Table of Young's modulus and transverse speed of sound for crystals that contain lead

The following Young's modulus and transverse speed of sound of 15 crystals that contain lead come from calculations I ran in the unnamed code with PBEsol. Calculations of this kind do not show whether all of these crystals can be made, and some of them exist only on paper.

```
crystal              Young's modulus (GPa)  transverse speed of sound (km/s)
SiGePb (C2/m)                           72                              2.10
SrPbO2 (P-3m1)                          75                              1.84
ZrAl2PbO6 (P4/mmm)                     321                              4.20
Sn3PbSe3S (P4/mmm)                      78                              2.15
RbPb2AsBr2 (P-6m2)                      35                              1.46
RbPbI3 (Cmcm)                           17                              1.10
SnPb3Te4 (C2/m)                         70                              1.89
Sn9Pb3O16 (C222)                        39                              1.47
Pb2ClF3 (R3m)                           38                              1.43
BaPbO2 (R-3m)                           43                              1.54
Si11Pb (P3m1)                          107                              3.52
Cd3PbS4 (Pm-3m)                         86                              2.23
La5Pb3Br (P6_3/mcm)                     78                              1.93
GeSnPb2Se4 (P4/mmm)                     83                              2.14
MoPb2 (P6_222)                         122                              1.88
```

- The Young's modulus is highest for ZrAl2PbO6 and lowest for RbPbI3.
- On the whole, the transverse speed of sound rises with the Young's modulus, though not for every pair.
- The tendency does not hold for MoPb2 and Sn3PbSe3S. Although MoPb2 has the higher Young's modulus, 122 GPa compared with 78 GPa, its transverse speed of sound of 1.88 km/s is lower than the 2.15 km/s of Sn3PbSe3S.